## Crystals that contain sulfur: minimum direct gap and mean nearest-neighbour distance

For 9 crystals that contain sulfur, the minimum direct gap and mean nearest-neighbour distance were calculated with LDA using VASP, and the results are collected in the table below. No calculation was needed for the mean atomic mass, which is obtained from the formula.

| crystal | structure | minimum direct gap (eV) | mean atomic mass (u) | mean nearest-neighbour distance (Å) |
|---|---|---|---|---|
| Mg4Se3S | R3m | 2.6 | 46 | 2.497 |
| ZrSO | P2_13 | 3.0 | 46 | 2.231 |
| AlCdS2Cl | P2/m | 1.6 | 48 | 2.417 |
| Sr2ZrSnS2O4 | I4/m | 3.1 | 51 | 2.303 |
| Mo2SeS3 | Cm | 1.5 | 61 | 2.401 |
| Ga2SeS | P3m1 | 1.2 | 63 | 2.376 |
| Mo2TeSe2S | P3m1 | 0.9 | 85 | 2.502 |
| Cd6TeSe2S3 | Cm | 0.2 | 88 | 2.541 |
| Pb4Te2SeS | R3m | 0.3 | 149 | 3.055 |

The mean atomic mass and the minimum direct gap broadly move in opposite directions. A crystal with a higher mean atomic mass will usually have a smaller minimum direct gap, though not always. Compare Sr2ZrSnS2O4 with Mg4Se3S: Sr2ZrSnS2O4 has the higher mean atomic mass (51 u against 46 u) but the larger minimum direct gap (3.1 eV against 2.6 eV).